Densities of states near the Fermi level of crystals of three elements

Let us work through a set of 20 crystals of three elements. Their densities of states near the Fermi level were calculated with the unnamed code at the HSE06 level and are listed below. Keep in mind that the geometries come from an earlier relaxation with PBEsol. One column is different: the mean atomic mass is simply taken from the formula of each crystal.

```
crystal            mean atomic mass (u)  DOS within 0.2 eV of the Fermi level (states/eV per atom)
InBN2 (P-3m1)                      38.4                                                       0.17
Al4GaCo5 (P4/mmm)                  47.2                                                       0.23
MnNiSi (P6_3/mmc)                  47.2                                                       0.26
MnAlCo2 (Heusler)                  49.9                                                       0.73
Y2Sc2O (P4/mmm)                    56.7                                                       0.71
MnNiGe (P6_3/mmc)                  62.1                                                       0.26
Sc2InCo (P4/mmm)                   65.9                                                       0.33
Mn3CdGe2 (P6/mmm)                  70.4                                                       0.36
BaCu4As2 (R-3m)                    77.3                                                       0.13
MnNiSn (P6_3/mmc)                  77.4                                                       0.27
GaRh3Ge2 (P6/mmm)                  87.3                                                       0.29
Al2PtRu (P4/mmm)                   87.5                                                       0.12
La2Y2O (P4/mmm)                    94.3                                                       1.03
Ta3W2N5 (P-6m2)                    98.1                                                       0.28
La5As4P (Immm)                    102.5                                                       0.04
ScInTe2 (R-3m)                    103.7                                                       0.15
Hf2AsP (P6_3/mmc)                 115.7                                                       0.19
AuPd2Sn (P3m1)                    132.1                                                       0.35
PdPt2Sn6 (P-3m1)                  134.3                                                       0.28
Gd2BiN (P4/nmm)                   134.4                                                       0.05
```

Comparing density of states near the Fermi level with mean atomic mass, we find no clear relation between the two in this table. If we sort by density of states near the Fermi level, La2Y2O comes out on top with 1.03 states/eV per atom and La5As4P ends up last with 0.04 states/eV per atom.